### Table of mean nearest-neighbour distance and maximum atomic spin moment, crystals of three elements

Calculated mean nearest-neighbour distance and maximum atomic spin moment for 9 crystals of three elements follow. Method: PBE, program: VASP.

```
crystal    structure  mean nearest-neighbour distance (Å)  max. spin moment of an atom (μB)
YCrO4         I4_1/a                                1.827                              0.93
MgCoO2           R3m                                1.968                              2.48
Ti3V5C4         P3m1                                2.180                              0.73
MnGeS3           R3c                                2.354                              2.48
FeNi6Pt       P4/mmm                                2.504                              2.87
Fe5Co3Pt2     P4/mmm                                2.521                              3.04
V3Fe3Sn2       P-6m2                                2.553                              2.03
SmAl2Pd2      I4/mmm                                2.683                              5.43
MnPbTe2         C2/m                                3.009                              4.19
```

In most pairs of crystals, the one with the larger mean nearest-neighbour distance also has the larger maximum atomic spin moment. An exception: V3Fe3Sn2 has a larger mean nearest-neighbour distance than FeNi6Pt (2.553 Å, 2.504 Å), while its maximum atomic spin moment of 2.03 μB is smaller than the 2.87 μB of FeNi6Pt. SmAl2Pd2 has the largest maximum atomic spin moment, 5.43 μB. Ti3V5C4 has the smallest, 0.73 μB.